Using GPAW with PBEsol, we computed the band gaps for a set of 7 crystals of 5 elements, listed in the table that follows. Before these calculations, all structures had been relaxed with PBE. The mean atomic mass in the table is not a calculated result but follows directly from each formula.

```
crystal       structure  band gap (eV)  mean atomic mass (u)
Sn2Pb2TeSeS2         Pm          0.443                   115
ScAlGaInSe6          Cm          0.541                    73
CsRbCa2Y2Te6       Amm2          1.392                   103
Zn4Si2GeSnN8         P1          1.861                    39
NaZrTiBiO6           Cm          3.085                    47
BaSrZrSnO6          I-4          3.710                    53
BaTiAlBO6            R3          3.777                    32
```

The largest band gap belongs to BaTiAlBO6 and the smallest band gap to Sn2Pb2TeSeS2, with 3.777 eV and 0.443 eV respectively. As a rule, though not without exceptions, a crystal with a higher mean atomic mass in this table has a smaller band gap. An exception to this trend shows up with BaSrZrSnO6 and Zn4Si2GeSnN8. Although BaSrZrSnO6 has the higher mean atomic mass of the two (53 u against 39 u), its band gap is larger, at 3.710 eV against 1.861 eV. Splitting the table helps here: crystals that contain oxygen (3 of them) average 3.524 eV in band gap, the remaining ones 1.059 eV.